Set: 7 crystals of space group P4/mmm that contain oxygen. Quantities: elastic constant C13 and elastic constant C12. Source: MACE-MPA-0 calculations in MACE 0.3.16. Mean atomic mass is a property of the formula, not an output of the calculations.

```
crystal     mean atomic mass (u)  C13 (GPa)  C12 (GPa)
La2AlNiO6                   45.9      128.0     121.54
NaLaNb2O6                   44.4      113.8      94.46
CaNb2PbO6                   52.9      101.9     115.26
Ba2NbCoO6                   52.2       86.1      94.83
Ba2GeSnO6                   56.2       85.0      86.37
Ba3HfSn2O9                  64.8       80.8      79.09
BaSrPb2O6                   73.5       54.3      55.86
```

Top of the range in elastic constant C13: La2AlNiO6, 128.0 GPa. Bottom: BaSrPb2O6, 54.3 GPa. A higher elastic constant C13 usually goes with a lower mean atomic mass in this table. The trend fails for La2AlNiO6 against NaLaNb2O6. Elastic constant C13: 128.0 GPa and 113.8 GPa. Mean atomic mass: 45.9 u and 44.4 u. The mean atomic mass of La2AlNiO6 is higher despite the higher elastic constant C13. The 4 crystals that contain barium have a mean elastic constant C13 of 76.5 GPa. The rest average 114.6 GPa.